Films that contain cadmium and their mean nearest-neighbour distance, band gap and surface energy

Calculations with r2SCAN, run in the unnamed plane-wave code, provide the mean nearest-neighbour distance, band gap and surface energy of the 12 films that contain cadmium listed below.

```
crystal               crystal structure    film  mean nearest-neighbour distance (Å)  band gap (eV)  surface energy (J/m²)
CdSO4(100)                       Pmn2_1   9.8 Å                                 1.60           3.58                    0.5
Mg2CdSeS2(010)                   Cmc2_1  10.7 Å                                 2.44           2.92                    0.5
Zn4CdTeSe4(100)                    Imm2   8.2 Å                                 2.45           2.01                    0.3
ZnCdTe2(010)                         Cm   6.6 Å                                 2.66           2.00                    0.3
Zn2CdHg3Se3S3(10-10)               P31m  12.4 Å                                 2.42           1.33                    0.3
InCdSbS(11-20)                      R3m  11.0 Å                                 2.59           1.18                    0.3
Cd4PbS5(010)                       C2/m   5.8 Å                                 2.66           0.22                    0.8
NbCd3(111)                   Cu3Au type   9.8 Å                                 2.89           0.00                    1.4
ThCd2(11-20)                     P6/mmm  12.6 Å                                 3.07           0.00                    1.1
ThCd3(0001)                    P6_3/mmc   7.3 Å                                 3.13           0.00                    1.0
Cd5HgO6(010)                       C2/m   5.0 Å                                 2.29           0.00                    1.6
Cd4TeS3(11-20)                     R-3m   9.7 Å                                 2.67           0.00                    0.6
```

A higher surface energy is usually accompanied by a smaller band gap in this table. Not every pair follows the trend. CdSO4(100), whose surface energy is higher than that of ZnCdTe2(010) (0.5 J/m² versus 0.3 J/m²), has a band gap of 3.58 eV, which is larger than the 2.00 eV found for ZnCdTe2(010). Splitting the table into the 3 crystals that contain selenium and the remainder gives mean band gaps of 2.09 eV and 0.78 eV, respectively.